Using SIESTA, I obtained the maximum gap near the Fermi level and maximum atomic spin moment of 9 point defects in crystals that contain aluminium at the PBE level. These calculated values are listed in the table. The structures used here had been relaxed with PBEsol in advance.

| crystal | crystal structure | defect | max. gap near the Fermi level (eV) | max. spin moment of an atom (μB) |
|---|---|---|---|---|
| MnAlInO4 | Imma | O interstitial, cell of 29 atoms | 0.66 | 4.570 |
| AlGaIn2N4 | P2_1 | Fe-doped, cell of 32 atoms | 0.57 | 3.773 |
| AlGa5N6 | Cm | Ga vacancy (site 4 of 5), cell of 35 atoms | 1.64 | 0.654 |
| Sc2AlGaO6 | R3 | Al vacancy, cell of 39 atoms | 4.07 | 0.424 |
| Li2AlGaO4 | C2/m | Al vacancy, cell of 31 atoms | 4.53 | 0.398 |
| GaAlN2 | Pmc2_1 | H interstitial, cell of 33 atoms | 1.25 | 0.333 |
| Al2InN3 | P3m1 | N vacancy (site 3 of 6), cell of 35 atoms | 0.66 | 0.252 |
| Al3InAs3P | Pm | P interstitial, cell of 33 atoms | 0.65 | 0.231 |
| Li4TaAlO6 | Amm2 | Li vacancy (5-fold site), cell of 35 atoms | 3.17 | 0.230 |

- The maximum gap near the Fermi level ranges from 0.57 eV for Fe-doped AlGaIn2N4 to 4.53 eV for the Al vacancy in Li2AlGaO4.
- Knowing the maximum gap near the Fermi level of a crystal here gives no clear indication of its maximum atomic spin moment.
- I find a mean maximum gap near the Fermi level of 0.64 eV for the 4 crystals that contain indium, and of 2.93 eV for the rest.
- The crystals the O interstitial in MnAlInO4 and the P interstitial in Al3InAs3P have nearly the same maximum gap near the Fermi level, 0.66 eV and 0.65 eV, yet their maximum atomic spin moments differ clearly, 4.570 μB against 0.231 μB.